## Crystals of space group P6_3/mmc compared by elastic constant C11 and minimum optical phonon frequency

Below are elastic constant C11 and minimum optical phonon frequency of 17 crystals of space group P6_3/mmc, calculated with PBEsol using VASP.

\begin{tabular}{lrr}
\hline
crystal & C11 (GPa) & min. optical phonon at Γ (cm⁻¹) \\
\hline
NbPt3 & 479 & 85 \\
Nb2RuC & 392 & 52 \\
Nb2AsC & 359 & 115 \\
Nb2Al3Pt & 317 & 83 \\
LiGaC & 281 & 58 \\
GaBiO3 & 184 & 51 \\
LaZnSi & 182 & 102 \\
SrAl2P2 & 132 & 52 \\
Li2CuSb & 130 & 19 \\
BaAuAs & 129 & 52 \\
SiSn & 118 & 41 \\
HgP2 & 115 & 14 \\
NaBeBi & 110 & 37 \\
GaCuS2 & 99 & 22 \\
KZnSb & 89 & 35 \\
K3Sb & 25 & 37 \\
KNa2 & 10 & 45 \\
\hline
\end{tabular}

The minimum optical phonon frequency and the elastic constant C11 tend to move together: higher minimum optical phonon frequency, higher elastic constant C11. KNa2 breaks the pattern relative to Li2CuSb, with a higher minimum optical phonon frequency (45 cm⁻¹ vs 19 cm⁻¹) but a lower elastic constant C11 (10 GPa vs 130 GPa). Similar minimum optical phonon frequency does not mean similar elastic constant C11: Nb2RuC and GaBiO3 have 52 cm⁻¹ and 51 cm⁻¹, but 392 GPa and 184 GPa.